Table: densities of crystals of space group I-4

Calculated densities for 10 crystals of space group I-4 are tabulated here. Method: HSE06, program: VASP. Only the mean atomic mass is not computed here. It is derived from the formula.

| crystal | density (g/cm³) | mean atomic mass (u) |
|---|---|---|
| SnSiO4 | 3.2 | 35.1 |
| BeAg2SiS4 | 4.1 | 47.6 |
| Li2AlGaSe4 | 3.8 | 53.3 |
| NaAl2AgSe4 | 4.1 | 62.6 |
| AlCd2CuSe4 | 5.2 | 78.9 |
| Cd2SnPbP4 | 5.3 | 84.3 |
| MgAg2SiTe4 | 5.2 | 97.3 |
| GaCuHg2Te4 | 7.0 | 130.6 |
| GaAgHg2Te4 | 6.9 | 136.1 |
| GaAuHg2Te4 | 7.5 | 147.3 |

The density and the mean atomic mass tend to rise together, with some exceptions. BeAg2SiS4 and Li2AlGaSe4 run against this: BeAg2SiS4 has the higher density (4.1 g/cm³ against 3.8 g/cm³), yet its mean atomic mass is lower, 47.6 u against 53.3 u. Density equals mean atomic mass over volume per atom. Li2AlGaSe4 has heavier atoms than BeAg2SiS4, but they take up 23.28 Å³ against 19.15 Å³, and that is why Li2AlGaSe4 ends up less dense. Going down the group in GaCuHg2Te4 7.0 g/cm³, GaAgHg2Te4 6.9 g/cm³, GaAuHg2Te4 7.5 g/cm³, the density does not move in one direction throughout. The mean density is 7.1 g/cm³ among the 3 crystals that contain mercury and 4.4 g/cm³ among the rest.